### Calculated Debye temperature, minimum optical phonon frequency and elastic constant C44 for crystals of two elements

Below are the Debye temperature, minimum optical phonon frequency and elastic constant C44 for 14 crystals of two elements, calculated with SevenNet-l3i5 as implemented in SevenNet. Unlike the other columns, the mean atomic mass is simply worked out from the formula.

| crystal | structure | elastic Debye temperature (K) | min. optical phonon at Γ (cm⁻¹) | mean atomic mass (u) | C44 (GPa) |
|---|---|---|---|---|---|
| Y6O | P-31m | 142.93 | 77.9 | 78.5 | 4 |
| Al3Cu5 | P-6m2 | 287.22 | -72.3 | 49.8 | 11 |
| ScIn3 | Cu3Au type | 164.55 | 69.9 | 97.4 | 13 |
| In2Ni | I4/mcm | 206.53 | 77.5 | 96.1 | 18 |
| InAs | wurtzite | 216.06 | 48.6 | 94.9 | 20 |
| Ga2Ir | P4/mmm | 207.12 | 48.1 | 110.6 | 21 |
| ScAl3 | Cu3Au type | 440.76 | 184.8 | 31.5 | 30 |
| Zr3As4 | I-43d | 302.49 | 56.4 | 81.9 | 38 |
| NiAg | R-3m | 294.80 | 101.0 | 83.3 | 39 |
| Ga2Ru | P4/mmm | 310.62 | 94.2 | 80.2 | 40 |
| CoCu | WC type | 409.21 | 125.4 | 61.2 | 54 |
| Nb2C | CdI2 type | 436.72 | 162.6 | 65.9 | 58 |
| Si9C | I-4m2 | 561.59 | 109.1 | 26.5 | 61 |
| CuIr | P4/mmm | 198.35 | 99.5 | 127.9 | 78 |

The Debye temperature is highest for Si9C, at 561.59 K, and lowest for Y6O, at 142.93 K. Crystals with a higher Debye temperature tend to have a lower mean atomic mass, though the trend is not strict.

One pair that goes against the trend is InAs and Y6O. The Debye temperature is 216.06 K for InAs and 142.93 K for Y6O, while the mean atomic mass is 94.9 u and 78.5 u, so the mean atomic mass of InAs is higher despite its higher Debye temperature. Likewise, the Debye temperature of Ga2Ru is higher than that of Al3Cu5 (310.62 K compared with 287.22 K), although its mean atomic mass (80.2 u) is higher than the 49.8 u found for Al3Cu5. For the 3 crystals that contain indium, the mean Debye temperature is 195.71 K. The rest of the table averages 326.53 K.

Where the phonon frequencies in this table come out negative, they stand for imaginary modes. That tells you the structure is not stable in this form.